Table of mean nearest-neighbour distance, electron affinity and ionisation energy for films with (11-20) faces that contain oxygen

For 10 films with (11-20) faces that contain oxygen, the mean nearest-neighbour distance, electron affinity and ionisation energy were calculated with PBE using VASP 6.6.1, and the results are given in the following table.

| crystal | crystal structure | film | mean nearest-neighbour distance (Å) | electron affinity (eV) | ionisation energy (eV) |
|---|---|---|---|---|---|
| Al2O3(11-20) | R-3 | 9.7 Å | 1.82 | 3.7 | 7.3 |
| LiAlO2(11-20) | R-3m | 5.6 Å | 1.85 | 2.5 | 6.0 |
| AlGaO3(11-20) | R-3 | 9.9 Å | 1.87 | 4.8 | 7.1 |
| LaCuO2(11-20) | R-3m | 3.9 Å | 1.91 | 1.8 | 4.1 |
| MgZnO2(11-20) | P3m1 | 6.6 Å | 1.93 | 3.6 | 5.8 |
| ScGaO3(11-20) | R-3 | 7.8 Å | 1.95 | 3.5 | 6.6 |
| Li2NbBiO6(11-20) | R-3 | 7.9 Å | 1.95 | 6.1 | 7.0 |
| Mg2ZnCdO4(11-20) | R3m | 6.2 Å | 2.00 | 4.1 | 5.2 |
| Y2Al2SeO5(11-20) | – | 11 Å, Se at the surface | 2.01 | 4.2 | 7.0 |
| BaHfO2(11-20) | R3m | 5.6 Å | 2.08 | 2.1 | 2.2 |

The electron affinity ranged from 1.8 eV for LaCuO2(11-20) to 6.1 eV for Li2NbBiO6(11-20). A larger electron affinity was usually found in the crystals whose ionisation energy was higher. One exception was ScGaO3(11-20), whose ionisation energy of 6.6 eV was higher than the 5.2 eV of Mg2ZnCdO4(11-20), while its electron affinity, 3.5 eV, was smaller than that of Mg2ZnCdO4(11-20), 4.1 eV.